Values of density of states near the Fermi level, density, formation energy and Fermi velocity for crystals that contain rhodium

This table lists the density of states near the Fermi level, density, formation energy and Fermi velocity of 14 crystals that contain rhodium, calculated with LDA in VASP.

```
crystal             DOS within 0.2 eV of the Fermi level (states/eV per atom)  density (g/cm³)  formation energy (eV/atom)  mean Fermi velocity (×10⁵ m/s)
NiCuRh2 (Cm)                                                             1.46            11.32                       0.082                            2.06
CoRh (CsCl type)                                                         2.14            11.25                       0.264                            2.63
CuRh (WC type)                                                           1.38            11.15                       0.116                            2.67
AlCuRh2 (P4/mmm)                                                         0.99             9.81                      -0.519                            2.76
Fe3Rh (R-3m)                                                             1.09             9.64                       0.125                            3.40
NiRhRu2 (P3m1)                                                           1.14            12.04                       0.047                            3.53
Pt2RhIr (P3m1)                                                           1.41            19.93                       0.033                            3.55
CuRh (Cmmm)                                                              1.20            11.04                       0.175                            3.63
MnRh (P4/mmm)                                                            1.14            11.07                      -0.017                            4.41
CoRhRu2 (P2/m)                                                           1.14            12.16                       0.123                            4.58
Al2PtRh (P4/mmm)                                                         0.39            10.82                      -1.028                            5.99
RhIr (R-3m)                                                              1.10            18.01                      -0.022                            6.27
Al3Rh (Cu3Au type)                                                       0.30             5.48                      -0.500                            6.33
Al2CuRh (P4/mmm)                                                         0.29             7.18                      -0.670                            7.29
```

There is a general tendency here: the density is mostly higher where the density of states near the Fermi level is higher. Not every pair fits. The density of states near the Fermi level of CuRh (WC type) is higher than that of RhIr (1.38 states/eV per atom against 1.10 states/eV per atom), and still the density of CuRh (WC type) is lower (11.15 g/cm³ against 18.01 g/cm³). The same happens with CoRh and CoRhRu2: CoRh has the higher density of states near the Fermi level, 2.14 states/eV per atom versus 1.14 states/eV per atom, while its density is lower, 11.25 g/cm³ versus 12.16 g/cm³. Pt2RhIr comes out on top for density with 19.93 g/cm³, while Al3Rh sits at the bottom with 5.48 g/cm³.